This table contains 16 crystals of space group R3m that contain selenium with their Poisson's ratio and density, calculated with PET-OMAD-S in UPET 0.3.1.

| crystal | Poisson's ratio | density (g/cm³) |
|---|---|---|
| SnPb6Te6Se | 0.285 | 8.089 |
| GePb4TeSe4 | 0.293 | 8.002 |
| Hg2TeSe | 0.373 | 7.952 |
| Hg4Te2SeS | 0.375 | 7.888 |
| MgPb4TeSe4 | 0.293 | 7.745 |
| Cd4SnTe4Se | 0.315 | 7.207 |
| Ge4PbTe2Se3 | 0.365 | 6.644 |
| ZnHgSeS | 0.342 | 6.592 |
| MgHgTeSe | 0.381 | 5.874 |
| Cd5Te4Se | 0.350 | 5.798 |
| Zn3Cd2Te3Se2 | 0.327 | 5.684 |
| GaCdSbSe | 0.311 | 5.613 |
| Zn4Te2SeS | 0.294 | 5.361 |
| Zn3Be2Te3Se2 | 0.286 | 5.351 |
| NaAsSe2 | 0.301 | 4.609 |
| LiGaSe2 | 0.312 | 4.250 |

There is no evident relation between density and Poisson's ratio among these crystals. Crystals that contain mercury (4 entries) have a mean Poisson's ratio of 0.368, the others one of 0.311.

Density is almost equal for GePb4TeSe4 (8.002 g/cm³) and Hg2TeSe (7.952 g/cm³), whereas Poisson's ratio is 0.293 and 0.373 respectively. The highest Poisson's ratio in the table is that of MgHgTeSe (0.381), the lowest that of SnPb6Te6Se (0.285).